### Outward shift of the neighbours and maximum shift of a host atom of point defects in crystals that contain antimony

For 11 point defects in crystals that contain antimony, outward shift of the neighbours and maximum shift of a host atom were calculated with PBE using VASP 6.6.1 and are tabulated below.

```
crystal       crystal structure                                                       defect  mean outward shift of neighbours (Å)  max. shift of a host atom (Å)
Ga5InSb4As2                  Cm                   Sb vacancy (site 3 of 4), cell of 23 atoms                                 -0.15                          0.863
AlGaSbAs                    R3m                                 As vacancy, cell of 27 atoms                                 -0.18                          0.846
Ga4SbAs2P                  P3m1                                  P vacancy, cell of 31 atoms                                 -0.20                          0.591
GaIn2Sb2As                   Pm                   In vacancy (site 2 of 4), cell of 23 atoms                                 -0.34                          0.434
Ga4Sb3As                   P3m1                   Ga vacancy (site 3 of 4), cell of 31 atoms                                 -0.30                          0.359
Al3Ga2Sb2As3                 Cm  Al-on-Sb antisite (next to 3 Al and 1 Ga), cell of 30 atoms                                 -0.09                          0.159
Al4Sb3As                  P-43m                          As-on-Sb antisite, cell of 32 atoms                                 -0.15                          0.148
Mn2CoCuSb2                  R3m                                 Co vacancy, cell of 23 atoms                                 -0.04                          0.138
KNaSb2O6                     R3                           Na-on-K antisite, cell of 40 atoms                                 -0.06                          0.086
BiSb7                       R3m            Bi-on-Sb antisite (site 3 of 3), cell of 32 atoms                                  0.04                          0.068
LiPd2Sb                 Heusler                          Li-on-Sb antisite, cell of 32 atoms                                 -0.03                          0.032
```

Of all entries, the Bi-on-Sb antisite in BiSb7 has the largest outward shift of the neighbours and the In vacancy in GaIn2Sb2As the smallest outward shift of the neighbours, at 0.04 Å and -0.34 Å. A larger outward shift of the neighbours tends to go with a smaller maximum shift of a host atom, with some exceptions.

The trend does not hold for the Sb vacancy in Ga5InSb4As2 and the Ga vacancy in Ga4Sb3As. The Sb vacancy in Ga5InSb4As2 has the larger outward shift of the neighbours, -0.15 Å against -0.30 Å, but its maximum shift of a host atom is larger, 0.863 Å against 0.359 Å. For the 7 crystals that contain arsenic, the outward shift of the neighbours averages -0.20 Å. The remaining crystals average -0.02 Å.